# Point defects in crystals that contain carbon: change in volume per atom, distance to the site's neighbours and substitution energy

For 13 point defects in crystals that contain carbon, the table lists change in volume per atom, distance to the site's neighbours and substitution energy as calculated at the PET-OMat-S+D3(BJ) level in UPET.

```
crystal   crystal structure                                                                defect  change in volume (%)  mean distance to neighbours (Å)  substitution energy (eV)
TiSiC2                 P3m1                                            Nb-doped, cell of 48 atoms                   0.4                            2.037                     0.590
GeC7                  P-43m                                            Si-doped, cell of 64 atoms                  −0.5                            1.760                    −2.152
HfSiC2                 P3m1                                            In-doped, cell of 36 atoms                   2.4                            2.243                     2.035
K2CaC2O6               R-3m                                            Sr-doped, cell of 44 atoms                  −2.3                            2.726                    −1.215
Ti2CO2                I-4m2                                            As-doped, cell of 25 atoms                   4.9                            2.581                    −1.225
Na2CO3                 C2/m                                             B-doped, cell of 48 atoms                   0.5                            1.373                    −0.912
SiC             zinc blende                                            Cu-doped, cell of 54 atoms                   0.4                            1.981                     5.281
SiCO4                  P2_1                                             B-doped, cell of 24 atoms                   3.5                            1.480                    −2.570
ZnCN2                 I-42d                                            Ga-doped, cell of 48 atoms                  −0.1                            1.928                    −0.015
Si3SnC4                P3m1  Sc-doped, +1.5% biaxial strain in the (0001) plane, cell of 32 atoms                   0.5                            2.139                    −0.803
C                   diamond                                             B-doped, cell of 54 atoms                   0.6                            1.580                     1.250
Si4SnC5               I-4m2                                            As-doped, cell of 50 atoms                   2.7                            2.227                     1.986
Si5SnC6                  R3                                            Ga-doped, cell of 48 atoms                  −0.9                            2.023                    −0.564
```

Sorting by distance to the site's neighbours does not bring the substitution energy into any clear order. The substitution energy ranges from −2.570 eV for B-doped SiCO4 to 5.281 eV for Cu-doped SiC. Taking only the 4 crystals that contain oxygen, the mean substitution energy is −1.480 eV, compared with 0.845 eV for all other entries. All defects here are neutral. Their energies refer to atoms exchanged with the pure elements.